Table of band gaps across crystals of space group I-4m2 that contain phosphorus

For 12 crystals of space group I-4m2 that contain phosphorus we calculated the band gaps with SCAN, using VASP. The results are collected in the table below. The structures used here were first relaxed with PBEsol. The tabulated values were then calculated on those fixed structures. Do not count the mean atomic mass among the computed results. It is fixed by the formula.

| crystal | band gap (eV) | mean atomic mass (u) |
|---|---|---|
| Ga2InBi2P | 0.000 | 117.20 |
| Ga2InSb2P | 0.000 | 88.13 |
| In2CuPS2 | 0.202 | 64.71 |
| In5SbP4 | 0.318 | 81.98 |
| AlIn2Sb2P | 0.472 | 88.52 |
| B5SbAs2P2 | 0.545 | 38.76 |
| Ga2InAs2P | 0.681 | 72.51 |
| Ga5SbAs2P2 | 0.717 | 68.22 |
| Al5SbAs2P2 | 1.171 | 46.85 |
| B3PN2 | 1.543 | 15.24 |
| Ga3AsP2 | 1.645 | 57.67 |
| Lu2AsPO8 | 4.788 | 48.65 |

The series B5SbAs2P2 0.545 eV, Al5SbAs2P2 1.171 eV, Ga5SbAs2P2 0.717 eV replaces a single element by the next one down its group, yet the band gap goes up at some steps and down at others. The table shows an inverse tendency between mean atomic mass and band gap. A higher mean atomic mass mostly comes with a smaller band gap.

A counterexample: Ga3AsP2 (mean atomic mass 57.67 u, band gap 1.645 eV) and B5SbAs2P2 (mean atomic mass 38.76 u, band gap 0.545 eV). The mean atomic mass of Ga3AsP2 is higher, yet its band gap is larger. AlIn2Sb2P and In2CuPS2 are a further exception. The mean atomic mass is higher for AlIn2Sb2P (88.52 u) than for In2CuPS2 (64.71 u), but the band gap does not follow, since 0.472 eV for AlIn2Sb2P is larger than 0.202 eV for In2CuPS2. Averaged over the 6 crystals that contain indium, the band gap is 0.279 eV, compared with 1.735 eV for the remaining crystals.